Using UPET and the PET-MAD-S 1.6 method, we computed the surface energy and mean nearest-neighbour distance for 8 films that contain indium, and the table gathers them in one place.

| crystal | crystal structure | film | surface energy (J/m²) | mean nearest-neighbour distance (Å) |
|---|---|---|---|---|
| GaInN2(010) | Cm | 8.4 Å | 1.5 | 1.960 |
| InN(110) | zinc blende | 14.1 Å | 1.5 | 2.129 |
| Sc2InN3(010) | Immm | 4.5 Å | 1.2 | 2.205 |
| AlInPt(110) | half-Heusler | 4.4 Å | 1.1 | 2.522 |
| In2TeS(100) | Pmn2_1 | 6.4 Å | 0.4 | 2.615 |
| InAs(110) | zinc blende | 10.7 Å | 0.6 | 2.626 |
| InSb(110) | zinc blende | 4.7 Å | 0.4 | 2.791 |
| La3ScIn2(10-10) | P-3m1 | 9.6 Å | 1.0 | 3.189 |

There is a general tendency in the table for a larger mean nearest-neighbour distance to go along with a lower surface energy. Compare La3ScIn2(10-10) and In2TeS(100): the mean nearest-neighbour distance is larger for La3ScIn2(10-10) (3.189 Å, against 2.615 Å), while the surface energy is higher (1.0 J/m², against 0.4 J/m²). No crystal here exceeds La3ScIn2(10-10) in mean nearest-neighbour distance, which reaches 3.189 Å, and none falls below GaInN2(010), at 1.960 Å.